## Table of minimum direct gap and electron affinity, films with (11-20) faces

The table lists the minimum direct gap and electron affinity of 15 films with (11-20) faces. All values were calculated with PW91 in GPAW 26.7.0. The input structures had been relaxed with PBE first.

| crystal | crystal structure | film | minimum direct gap (eV) | electron affinity (eV) |
|---|---|---|---|---|
| NaHClF(11-20) | R3m | 10.2 Å | 4.8 | 2.22 |
| Mg2SeS(11-20) | P3m1 | 12.5 Å | 3.0 | 3.38 |
| ZnCdSeS(11-20) | P3m1 | 4.1 Å | 2.7 | 3.51 |
| MgZn3Se2S2(11-20) | P3m1 | 6.0 Å | 2.4 | 3.63 |
| MgZnSe2(11-20) | P3m1 | 8.3 Å | 2.4 | 3.79 |
| MgZnTe2(11-20) | P3m1 | 8.9 Å | 2.2 | 3.48 |
| GaAlP2(11-20) | P3m1 | 9.7 Å | 1.9 | 3.85 |
| Li4IN(11-20) | R-3m | 5.8 Å | 1.7 | 1.98 |
| AlIn2AsP2(11-20) | P3m1 | 8.3 Å | 1.4 | 3.83 |
| Ge2SnTe2Se(11-20) | P3m1 | 4.2 Å | 1.0 | 3.99 |
| GaInSbAs(11-20) | P3m1 | 8.7 Å | 0.9 | 3.83 |
| GaInS3(11-20) | R3c | 9.7 Å | 0.9 | 5.41 |
| Ga2S3(11-20) | R-3c | 9.3 Å | 0.7 | 5.72 |
| InN(11-20) | wurtzite | 7.2 Å | 0.6 | 4.90 |
| CaGa2As2(11-20) | R-3m | 8.1 Å | 0.3 | 3.53 |

A larger electron affinity usually goes with a smaller minimum direct gap in this table. Not all pairs follow the trend. GaAlP2(11-20) has a larger electron affinity than CaGa2As2(11-20) (3.85 eV vs. 3.53 eV). Its minimum direct gap is larger, though: 1.9 eV vs. 0.3 eV. Group 1: the 5 crystals that contain gallium, mean electron affinity 4.47 eV. Group 2: all others, mean electron affinity 3.47 eV.